### Density and volume per atom of crystals that contain boron

The density and volume per atom below were calculated for 9 crystals that contain boron with MACE-MPA-0+D3(BJ), using MACE 0.3.16. The mean atomic mass follows from the formula alone and was not calculated.

| crystal | structure | mean atomic mass (u) | density (g/cm³) | volume per atom (Å³) |
|---|---|---|---|---|
| B2SbAs | P-4m2 | 54.6 | 5.798 | 15.6 |
| GaBN2 | P-4m2 | 27.1 | 5.421 | 8.3 |
| Sr2ZnB2O6 | C2/m | 32.6 | 4.626 | 11.7 |
| AlGaBN3 | Cm | 24.9 | 4.497 | 9.2 |
| Al5BN6 | R32 | 19.1 | 3.347 | 9.5 |
| SrTi2B2O7 | R32 | 26.4 | 2.775 | 15.8 |
| AlBN2 | Amm2 | 16.5 | 2.609 | 10.5 |
| AlB3N4 | P-6m2 | 14.4 | 2.269 | 10.6 |
| Na2BH4ClO4 | P4/nmm | 13.4 | 2.128 | 10.4 |

B2SbAs has the highest density in the table, 5.798 g/cm³, and Na2BH4ClO4 the lowest density, 2.128 g/cm³. On the whole, the density is higher where the mean atomic mass is higher.

Sr2ZnB2O6 goes against this: its mean atomic mass is higher than that of GaBN2 (32.6 u against 27.1 u), yet its density is lower (4.626 g/cm³ against 5.421 g/cm³). Sr2ZnB2O6 is less dense than GaBN2 despite its heavier atoms, because they take up more room (11.7 Å³ per atom against 8.3 Å³).